What follows is a set of 6 films with (110) faces that contain indium, with the surface energy, mean nearest-neighbour distance and band gap of each worked out by calculation with LDA in CP2K.

| crystal | crystal structure | film | surface energy (J/m²) | mean nearest-neighbour distance (Å) | band gap (eV) |
|---|---|---|---|---|---|
| InBi(110) | zinc blende | 4.7 Å | 0.359 | 2.841 | 0.791 |
| InAgSe2(110) | I-42d | 4.3 Å | 0.392 | 2.520 | 1.736 |
| InAs(110) | zinc blende | 4.3 Å | 0.542 | 2.570 | 1.465 |
| In2SbAs(110) | I-42d | 6.7 Å | 0.604 | 2.658 | 0.147 |
| MgIn(110) | P4/mmm | 9.3 Å | 0.666 | 3.135 | 0.000 |
| InN(110) | zinc blende | 8.9 Å | 1.632 | 2.106 | 0.444 |

The surface energy spans the range from 0.359 J/m² for InBi(110) to 1.632 J/m² for InN(110). On the whole, crystals with a larger band gap have a lower surface energy, though the rule is not strict. The trend is not without exceptions. The band gap of InAgSe2(110) is larger than that of InBi(110), 1.736 eV compared with 0.791 eV, but the surface energy of InAgSe2(110) is higher: 0.392 J/m² against 0.359 J/m².